Calculations with LDA in GPAW supplied the band gaps shown here for 13 crystals of space group Cm. Structures used here were relaxed beforehand with PBEsol. Only the formula is needed for the mean atomic mass, so it is not a result of the calculations.

| crystal | mean atomic mass (u) | band gap (eV) |
|---|---|---|
| Cd7HgTe8 | 125.5 | 0.3 |
| GaInSb2 | 107.0 | 0.0 |
| Ni3CuSn2Bi | 98.0 | 0.0 |
| ZnCd5TeSe5 | 95.8 | 0.3 |
| CdHgS2 | 94.3 | 0.2 |
| MgCd5TeSe5 | 92.4 | 0.4 |
| In4As2PN | 81.8 | 0.0 |
| Ge2TeS | 76.2 | 0.5 |
| AlIn5As2P4 | 72.9 | 0.5 |
| TaNb2VP4 | 67.7 | 0.0 |
| ZnSn5O6 | 62.9 | 0.9 |
| Al4Ga3As5P2 | 53.8 | 1.3 |
| Al5Ga3N8 | 28.5 | 3.4 |

Averaged over the 3 crystals that contain aluminium, the band gap is 1.7 eV. For the rest, it is 0.3 eV. Mean atomic mass and band gap tend to move in opposite directions here: where the mean atomic mass is higher, the band gap is usually smaller. For Cd7HgTe8 (mean atomic mass 125.5 u, band gap 0.3 eV) and In4As2PN (mean atomic mass 81.8 u, band gap 0.0 eV), the tendency fails: the higher mean atomic mass belongs to Cd7HgTe8, yet its band gap is larger.